Calculated values of density, mean nearest-neighbour distance and minimum direct gap for crystals that contain sulfur

The table below lists the density, mean nearest-neighbour distance and minimum direct gap of 7 crystals that contain sulfur, which I calculated with PBEsol+U in the unnamed plane-wave code.

| crystal | density (g/cm³) | mean nearest-neighbour distance (Å) | minimum direct gap (eV) |
|---|---|---|---|
| Li2S (P6_3/mmc) | 1.86 | 2.46 | 3.4 |
| BaZnSO (Cmcm) | 5.50 | 2.27 | 2.5 |
| LiCuS (half-Heusler) | 4.06 | 2.39 | 1.6 |
| CdZnS2 (R3m) | 4.58 | 2.37 | 1.3 |
| Cu2S (Cmcm) | 5.51 | 2.21 | 1.0 |
| Zr2HfTiS8 (P-4m2) | 4.73 | 2.51 | 0.7 |
| ZrSO (P4/nmm) | 5.74 | 2.36 | 0.6 |

As a rule, though with some exceptions, I find a smaller minimum direct gap for crystals whose density is higher. This does not hold for BaZnSO and CdZnS2. Although the density of BaZnSO is higher (5.50 g/cm³ compared with 4.58 g/cm³), its minimum direct gap of 2.5 eV is larger than the 1.3 eV of CdZnS2. The smallest minimum direct gap in this set is that of ZrSO (0.6 eV), and the largest is that of Li2S (3.4 eV). BaZnSO and Cu2S have nearly the same density (5.50 g/cm³ and 5.51 g/cm³), but clearly different minimum direct gaps (2.5 eV and 1.0 eV).